## Point defects in crystals that contain platinum: maximum atomic spin moment and distance to the site's neighbours

For 13 point defects in crystals that contain platinum, the table gives the maximum atomic spin moment and distance to the site's neighbours as calculated with rev-vdW-DF2 in VASP 6.6.1.

| crystal | crystal structure | defect | max. spin moment of an atom (μB) | mean distance to neighbours (Å) |
|---|---|---|---|---|
| Pt4Se5S3 | P3m1 | Fe-doped, cell of 36 atoms | 0.8 | 2.3997 |
| Pt2TeSe3 | P3m1 | 25% Fe | 1.9 | 2.5491 |
| Pt3SeS5 | P3m1 | 8.33% Fe | 1.1 | 2.3043 |
| TiPtTe2Se2 | P-3m1 | 12.5% Br | 0.2 | 2.7101 |
| Pt5Se3S7 | P3m1 | 20% Fe | 1.4 | 2.3778 |
| CrPtSe4 | P-3m1 | Br-doped, cell of 24 atoms | 2.8 | 2.6111 |
| PdPtSe2S2 | P-1 | 25% Br | 0.3 | 2.7380 |
| ZrPt2Se6 | P-3m1 | V-doped, cell of 36 atoms | 1.6 | 2.5921 |
| PtSnSe4 | P-3m1 | Cr-doped, cell of 24 atoms | 2.7 | 2.5414 |
| PtSe2 | CdI2 type | Cr-doped, +1.5% biaxial strain in the (0001) plane, cell of 27 atoms | 2.8 | 2.5247 |
| PtTeSe | P3m1 | Cr-doped, cell of 27 atoms | 2.7 | 2.5966 |
| PtWTeS3 | P3m1 | Fe-doped, cell of 24 atoms | 1.7 | 2.5145 |
| Pt2Se3S | Pm | Cr-doped, cell of 24 atoms | 2.7 | 2.4754 |

- In this table, distance to the site's neighbours and maximum atomic spin moment show no clear relation.
- A mean distance to the site's neighbours of 2.4683 Å holds for the 6 crystals that contain sulfur, against 2.5893 Å for the remaining ones.
- PdPtSe2S2 with 25% Br shows the largest distance to the site's neighbours in the table, at 2.7380 Å, while Pt3SeS5 with 8.33% Fe has the smallest, at 2.3043 Å.
- V-doped ZrPt2Se6 and Cr-doped PtTeSe have nearly the same distance to the site's neighbours (2.5921 Å and 2.5966 Å), but clearly different maximum atomic spin moments (1.6 μB and 2.7 μB).